## Crystals of three elements: density and mean nearest-neighbour distance

I run r2SCAN calculations in GPAW for 17 crystals of three elements, and the table shows the resulting density and mean nearest-neighbour distance. No calculation goes into the mean atomic mass. The formula fixes it.

```
crystal,mean atomic mass (u),density (g/cm³),mean nearest-neighbour distance (Å)
AgPtRu2 (P3m1),126,14.09,2.669
Pt2SiGe (Pmn2_1),123,12.90,2.455
GaInTe2 (I4/mcm),110,5.96,2.831
Cs3BiBr6 (Fm-3m),109,3.75,3.214
CsK2Bi (Heusler),105,4.12,3.803
Cd4As2Se (P-6m2),97,5.48,2.579
K4ZnBi2 (C222_1),91,3.72,3.163
YRh3C (Pm-3m),82,9.42,2.254
Zn2PI (P3m1),72,4.59,2.405
LaRhSi3 (I4mm),65,5.98,2.544
Zn2SeS (Cm),60,4.79,2.361
HfSiO4 (P4/mmm),45,7.93,2.063
MgCuP (Pnma),40,4.45,2.462
Na3YCl6 (Fm-3m),37,2.13,2.826
Ge2PN3 (P2_1),36,4.95,1.672
Si5Ge3C4 (Pm),34,4.12,1.934
Li2GeN2 (I4/mmm),23,2.57,1.855
```

Of all the crystals here, CsK2Bi comes out with the largest mean nearest-neighbour distance (3.803 Å), while Ge2PN3 has the smallest (1.672 Å). Crystals with a larger mean nearest-neighbour distance mostly have a higher mean atomic mass as well, though not without exception. Compare Na3YCl6 with YRh3C. The mean nearest-neighbour distance is 2.826 Å for Na3YCl6 and 2.254 Å for YRh3C. The mean atomic mass is 37 u and 82 u. So Na3YCl6 has the larger mean nearest-neighbour distance and yet the lower mean atomic mass. Nearly the same mean nearest-neighbour distance, 2.455 Å for Pt2SiGe and 2.462 Å for MgCuP, comes here with clearly different values of mean atomic mass: 123 u and 40 u.